Here are 16 crystals of three elements. Their maximum atomic spin moments were calculated with r2SCAN in VASP. Geometries come from an earlier relaxation with LDA. Mean atomic masses are from the formulas, not from the runs.

| crystal | structure | mean atomic mass (u) | max. spin moment of an atom (μB) |
|---|---|---|---|
| LaEuGe4 | P6/mmm | 96.9 | 6.5 |
| RbMnF3 | cubic perovskite | 39.5 | 4.5 |
| CdFeF4 | P4/mmm | 40.7 | 3.7 |
| VMnO4 | Cmcm | 28.3 | 3.4 |
| Mn3Re3Sn2 | Pm | 120.1 | 3.1 |
| LiCrS2 | P-3m1 | 30.8 | 2.9 |
| ZrCr4N5 | I4/mmm | 36.9 | 2.8 |
| ZnCoO2 | P3m1 | 39.1 | 2.6 |
| Fe3RuSn4 | R3 | 92.9 | 2.2 |
| Fe3ReGe8 | C222 | 77.9 | 2.1 |
| CoPtIr | P3m1 | 148.7 | 2.0 |
| Co2Ni2Cu | R3m | 59.8 | 1.9 |
| CdNiF4 | P4/mmm | 41.2 | 1.7 |
| SrMg4Ti | P-6m2 | 38.8 | 1.2 |
| TaVS5 | Pmm2 | 56.0 | 1.1 |
| Ce2SnS5 | Pbam | 69.9 | 0.8 |

I see no consistent link between the mean atomic mass and the maximum atomic spin moment in these data.